Calculations with PBE, performed in SIESTA, provide the lattice parameter c, elastic constant C13 and formation energy of the 9 crystals of the WC type shown below.

```
crystal  c (Å)  C13 (GPa)  formation energy (eV/atom)
NbN      2.886      137.1                     -1.3580
TaN      2.902      150.5                     -1.3458
WN       2.908      258.6                     -0.2730
MoP      3.204      148.9                     -0.6703
WP       3.222      167.9                     -0.3913
CuIr     4.360      128.1                      0.1268
TiCu     4.575       73.4                      0.1177
TaCu     4.622       84.0                      0.2622
NbCu     4.686       85.4                      0.2470
```

Of the crystals listed, WN has the highest elastic constant C13, at 258.6 GPa, and TiCu has the lowest, at 73.4 GPa. Crystals with a higher elastic constant C13 generally have a smaller lattice parameter c.

Against this tendency, the lattice parameter c of WP is larger than that of NbN, 3.222 Å as opposed to 2.886 Å, even though WP has the higher elastic constant C13 of the two (167.9 GPa as opposed to 137.1 GPa). Separating the 4 crystals that contain copper from the rest gives mean elastic constant C13 values of 92.7 GPa and 172.6 GPa respectively.